# Computed values for crystals of space group P-43m: volume per atom and band gap

Calculated volume per atom and band gap are given for 16 crystals of space group P-43m. The calculations were done with r2SCAN+D3(BJ) in VASP 6.6.1. The mean atomic mass is not a result of the calculations. It follows from the formula.

```
crystal   volume per atom (Å³)  mean atomic mass (u)  band gap (eV)
Ge5C3                   14.368                    50          0.000
BeCu3Te4                23.831                    89          0.000
Sn5C3                   20.141                    79          0.000
Cu4SnN4                 11.760                    48          0.000
In4SbAs3                29.689                   101          0.000
Si4GeC3                 12.562                    28          0.000
Si5C3                   12.386                    22          0.000
BeCu3S4                 16.212                    41          0.000
Ga4SbAs3                23.896                    78          0.458
AlIn3N4                 14.017                    53          0.896
SnI4                    46.633                   125          1.294
Al3InAs4                23.797                    62          1.903
SnBr4                   36.438                    88          2.397
GeBr4                   35.704                    78          2.707
Ga3AlN4                 11.079                    37          2.853
SnCl4                   29.959                    52          3.443
```

The volume per atom and the mean atomic mass tend to rise together. A larger volume per atom is mostly found with a higher mean atomic mass. One exception is SnCl4 compared with Sn5C3: SnCl4 has the larger volume per atom of the two (29.959 Å³ against 20.141 Å³), yet its mean atomic mass is lower (52 u against 79 u).

The tendency is likewise broken by GeBr4 and BeCu3Te4. For GeBr4, a volume per atom of 35.704 Å³ is obtained. For BeCu3Te4, 23.831 Å³ is obtained. So GeBr4 has the larger volume per atom. Its mean atomic mass of 78 u is still lower than that of BeCu3Te4 (89 u). Of all entries, the volume per atom of SnI4 is largest (46.633 Å³). That of Ga3AlN4 is smallest (11.079 Å³).